The following table presents the minimum optical phonon frequency, maximum zone-centre phonon frequency without LO shift and Young's modulus of 16 crystals of four elements, as calculated with PET-OMAD-S using UPET.

```
crystal,structure,min. optical phonon at Γ (cm⁻¹),"max. phonon at Γ, no LO shift (cm⁻¹)",Young's modulus (GPa)
LaSc2AlN4,P2/m,-143.61,657.6,204.42
LaSc2S4I,P4/mmm,18.60,302.6,35.12
AlGaIn2Sb4,P3m1,29.69,301.5,56.17
ZnH4SeN2,P2_1,57.39,3307.8,40.22
Y6ScAlN8,R-3m,58.29,604.8,270.28
CdHgW2O8,P2,60.57,859.9,76.14
Ti2AlPt2As,Pmn2_1,63.29,420.6,166.43
YAlInN3,Cm,79.56,718.4,128.28
Al2Ga3BN6,P3m1,79.69,1092.5,196.80
Zr3WSi5Ge3,P2,82.87,381.1,230.60
Sc2Al3In3N8,Cmm2,95.79,692.5,157.30
TiVSi2Ge2,F222,130.07,421.2,258.11
TaWSi2Ge2,Cm,131.76,358.2,314.11
Ta2NbCN2,Pm,137.63,737.9,402.66
Ti2Nb2CN3,Pmmm,141.77,716.2,380.16
NaMoSO,R3m,165.44,497.2,127.02
```

No evident connection between the maximum zone-centre phonon frequency without LO shift and the minimum optical phonon frequency can be discerned in these data. The maximum zone-centre phonon frequency without LO shift ranges from 301.5 cm⁻¹ for AlGaIn2Sb4 to 3307.8 cm⁻¹ for ZnH4SeN2.

The phonon frequencies are tabulated with imaginary values shown as negative. An imaginary frequency signifies that this form of the structure is not stable.